6 films that contain cobalt. Columns: density of states near the Fermi level and maximum atomic spin moment. Values calculated with HISS, run in the unnamed code. Before the runs, all structures had been relaxed with PBEsol.

\begin{tabular}{lrrrr}
\hline
crystal & crystal structure & film & DOS within 0.2 eV of the Fermi level (states/eV per atom) & max. spin moment of an atom (μB) \\
\hline
Co3Rh2(0001) & – & 10 Å, Rh at the surface & 0.280 & 2.1 \\
Fe2Co3(0001) & – & 10 Å, Fe at the surface & 0.278 & 3.1 \\
Al3Co3Cu3Ir(11-20) & – & 8 Å, Co at the surface & 0.264 & 2.1 \\
Co3Ir2(0001) & – & 10 Å, Ir at the surface & 0.251 & 2.1 \\
Al4Co3Ni2Ru3(100) & P2/m & 12.1 Å & 0.210 & 1.8 \\
Mn2GaCo(110) & F-43m & 8.0 Å & 0.172 & 4.1 \\
\hline
\end{tabular}

Maximum atomic spin moment versus density of states near the Fermi level: no discernible pattern. Pair Co3Rh2(0001)/Fe2Co3(0001). Density of states near the Fermi level: 0.280 states/eV per atom/0.278 states/eV per atom, nearly equal. Maximum atomic spin moment: 2.1 μB/3.1 μB, clearly apart.